### Crystals of two elements: density of states near the Fermi level, formation energy, density and volume per atom

For each of 10 crystals of two elements, density of states near the Fermi level, formation energy, density and volume per atom are given. These were obtained with rVV10, run in VASP 6.6.1.

```
crystal  structure  DOS within 0.2 eV of the Fermi level (states/eV per atom)  formation energy (eV/atom)  density (g/cm³)  volume per atom (Å³)
BN         WC type                                                        0.2                        1.35             3.40                  6.06
Si2Te         Cmcm                                                        0.2                        0.04             3.84                 26.50
GeS      NiAs type                                                        0.1                       -0.30             4.06                 21.43
Sn2Te         Cmcm                                                        0.2                       -0.04             5.31                 38.04
TiSn     NiAs type                                                        0.6                       -0.04             6.04                 22.90
NbV      CsCl type                                                        1.9                        0.05             7.41                 16.11
CoSn     NiAs type                                                        1.0                        0.02             8.38                 17.60
PdSn     NiAs type                                                        0.5                       -0.47             8.77                 21.30
NbRu     CsCl type                                                        1.7                       -0.18             9.85                 16.35
Cr3Pt        Pm-3n                                                        1.6                        0.03            11.26                 12.94
```

The highest density is found for Cr3Pt (11.26 g/cm³), the lowest for BN (3.40 g/cm³). A tendency is seen: as the density of states near the Fermi level rises, the density mostly rises with it. Against this trend, the density of BN (3.40 g/cm³) is lower than that of GeS (4.06 g/cm³), even though the density of states near the Fermi level of BN (0.2 states/eV per atom) is higher than that of GeS (0.1 states/eV per atom).